For 14 films with (001) faces that contain nitrogen, the surface energy and mean nearest-neighbour distance were calculated with PET-OMAD-S using UPET, and the results are given in the following table.

```
crystal        crystal structure    film  surface energy (J/m²)  mean nearest-neighbour distance (Å)
Hf3C2N(001)                 Immm   9.7 Å                    4.1                                 2.19
Hf2Ti3N5(001)               Immm  22.9 Å                    2.8                                 2.12
Sc2InN3(001)                Immm  14.5 Å                    2.7                                 2.17
ZrNF(001)                 P2_1/c   5.3 Å                    2.1                                 2.01
Nb2CN(001)                  Pmmn  12.5 Å                    2.0                                 2.15
Ti2N(001)               I4_1/amd   8.9 Å                    1.9                                 2.04
ZrN(001)               rock salt  20.5 Å                    1.4                                 2.25
TiN(001)               rock salt   6.4 Å                    1.4                                 2.05
Ti3CN2(001)               I4/mmm   6.4 Å                    1.3                                 2.07
Hf2NbN3(001)                Cmcm   8.9 Å                    1.3                                 2.18
Ca2PN3(001)                 Cmce  16.8 Å                    1.2                                 1.88
Zr2TiN3(001)              I4/mmm   6.8 Å                    1.2                                 2.16
Hf2TiN3(001)              I4/mmm   6.7 Å                    1.2                                 2.14
TiNbN2(001)             I4_1/amd   6.4 Å                    1.1                                 2.08
```

No clear relation between the surface energy and the mean nearest-neighbour distance was apparent in this table. For the 3 crystals in the table that contain carbon, the surface energy averaged 2.5 J/m². The remaining crystals averaged 1.7 J/m².